# Crystals of space group R3: formation energy and band gap

The formation energy and band gap in this table came from PBE calculations run in VASP 6.6.1, one for each of the 14 crystals of space group R3.

| crystal | formation energy (eV/atom) | band gap (eV) |
|---|---|---|
| Ti3FeSi4 | -0.465 | 0.000 |
| Fe4Co3 | 0.066 | 0.000 |
| ZrAg2WS6 | -0.504 | 0.313 |
| La2LuAlO6 | -3.220 | 4.025 |
| Co8Si3Ge5 | -0.337 | 0.000 |
| Li2SnTeO6 | -1.568 | 1.768 |
| La5YO9 | -3.451 | 3.939 |
| FeNi2AsO6 | -0.998 | 0.000 |
| HfTiInCuO6 | -2.323 | 1.091 |
| ScAl3O6 | -3.103 | 5.086 |
| Pd4SiGe3 | -0.348 | 0.000 |
| Na2Ta2S3O3 | -1.635 | 1.172 |
| Li2HfWO6 | -2.621 | 3.077 |
| NbAlCd2S6 | -0.732 | 1.051 |

- For formation energy, the range ran from -3.451 eV/atom for La5YO9 up to 0.066 eV/atom for Fe4Co3.
- Crystals whose band gap was larger usually had a formation energy that was lower, with some exceptions.
- Take ZrAg2WS6 and FeNi2AsO6. ZrAg2WS6 had a larger band gap (0.313 eV vs. 0.000 eV) but a higher formation energy (-0.504 eV/atom vs. -0.998 eV/atom), which went against the trend.
- We grouped together the 8 crystals that contain oxygen. Their formation energy averaged -2.365 eV/atom, while the other crystals averaged -0.387 eV/atom.